We report the effective electron mass and effective hole mass of 8 crystals that contain oxygen. The values were obtained from LDA calculations in FLEUR. Structural relaxation was carried out earlier with a separate method, PBE+D3(BJ). The calculations do not provide the mean atomic mass. It is obtained from the formula of each crystal.

```
crystal            electron mass (mₑ)  mean atomic mass (u)  hole mass (mₑ)
NiO2 (R-3m)                      1.01                  30.2           3.685
PtO2 (CdI2 type)                 0.89                  75.7           2.509
BaO (P4/nmm)                     0.41                  76.7           1.550
ZnSnO2 (P2_1/m)                  0.40                  54.0           1.299
BiClO (P4/nmm)                   0.37                  86.8           1.157
SrO (P4/nmm)                     0.36                  51.8           1.447
PbO (P4/nmm)                     0.31                 111.6           1.996
LaBiTe2O (P4/nmm)                0.25                 123.8           0.639
```

The effective electron mass mostly decreases as the mean atomic mass increases, so a higher mean atomic mass usually means a smaller effective electron mass. BaO and SrO run against this tendency. BaO has the higher mean atomic mass of the two (76.7 u against 51.8 u), yet its effective electron mass is larger (0.41 mₑ against 0.36 mₑ).